### Calculated minimum direct gap and effective hole mass of crystals of space group P3m1 that contain phosphorus

For this exercise I calculated the minimum direct gap and effective hole mass of 6 crystals of space group P3m1 that contain phosphorus with LDA, running FLEUR, and collected the results in the table below. All calculations start from structures relaxed with another method, PBEsol. The mean atomic mass in the table is not a result of the calculations. It follows from the formula alone.

```
crystal     minimum direct gap (eV)  hole mass (mₑ)  mean atomic mass (u)
Al3AsP2                       2.283            0.30                  36.3
Al3BAs2P2                     0.588            0.29                  37.9
Al3As2P                       2.013            0.26                  43.6
Al3GaAs2P2                    1.221            0.23                  45.3
Al6Sb3As2P                    0.379            0.24                  59.0
Ga3As2P                       0.626            0.10                  65.0
```

The largest effective hole mass in the table belongs to Al3AsP2 (0.30 mₑ), the smallest to Ga3As2P (0.10 mₑ). A larger effective hole mass tends to come with a lower mean atomic mass here, although the pattern is not strict. Among the exceptions I count Al6Sb3As2P and Al3GaAs2P2. Here the crystal with the larger effective hole mass, Al6Sb3As2P (0.24 mₑ against 0.23 mₑ), has the higher mean atomic mass (59.0 u against 45.3 u).